# Log entry, films that contain silicon: work function and density of states near the Fermi level

We ran revPBE calculations in SIESTA on 8 films that contain silicon and collected their work function and density of states near the Fermi level in the table below. Keep in mind that the geometries were taken from a PBEsol relaxation done beforehand.

\begin{tabular}{lrrrr}
\hline
crystal & crystal structure & film & work function (eV) & DOS within 0.2 eV of the Fermi level (states/eV per atom) \\
\hline
PtIrSiGe(010) & P2\_1/m & 3.6 Å & 4.51 & 0.439 \\
WMoSi4(100) & C2/m & 11.7 Å & 4.34 & 0.378 \\
TaWMo2Si8(010) & Cmm2 & 3.9 Å & 4.33 & 1.073 \\
Pd2SiGe(100) & Pmn2\_1 & 5.2 Å & 4.30 & 0.388 \\
NiSi(001) & Pnma & 11.0 Å & 4.17 & 0.375 \\
Ni2CuSi3(111) & – & 12 Å, Cu at the surface & 3.69 & 0.317 \\
Hf2TiTaSi4(100) & – & 7 Å, Ta at the surface & 3.57 & 0.609 \\
HfTiSi2(100) & – & 7 Å, Ti at the surface & 3.40 & 0.581 \\
\hline
\end{tabular}

Plotting the density of states near the Fermi level against the work function for this set gives no clear pattern.